We ran r2SCAN calculations in VASP 6.6.1 on 17 crystals of space group P-6m2, and what you see in the table are the resulting maximum atomic spin moment and density of states near the Fermi level. One thing to keep in mind: the structures were relaxed beforehand with a different method, PBE.

```
crystal    max. spin moment of an atom (μB)  DOS within 0.2 eV of the Fermi level (states/eV per atom)
In2CuSnO6                               0.7                                                        0.1
FeBC                                    2.9                                                        0.2
Mn2BiSb                                 3.8                                                        0.4
Mn4AlInC2                               2.7                                                        0.4
NbCo6W                                  0.8                                                        0.5
Cr3Fe3Sn2                               2.7                                                        0.5
NbCo6Mo                                 0.8                                                        0.5
Mn2CdSb                                 3.9                                                        0.7
AlCo6W                                  1.3                                                        0.7
Co5Pd                                   1.9                                                        0.8
Ru6GePb                                 0.9                                                        0.9
Fe5Pd                                   2.8                                                        1.0
InCo4Ge                                 1.9                                                        1.0
Co3Ru                                   1.9                                                        1.0
V6CoCu                                  1.5                                                        1.2
Cr6CoCu                                 1.4                                                        1.3
Ni5Pd                                   0.8                                                        1.3
```

Knowing the density of states near the Fermi level of a crystal in this table doesn't really tell you much about its maximum atomic spin moment. The maximum atomic spin moment spans from 0.7 μB for In2CuSnO6 up to 3.9 μB for Mn2CdSb. Averaged over the 3 crystals that contain manganese, the maximum atomic spin moment is 3.5 μB, while the others come to 1.6 μB.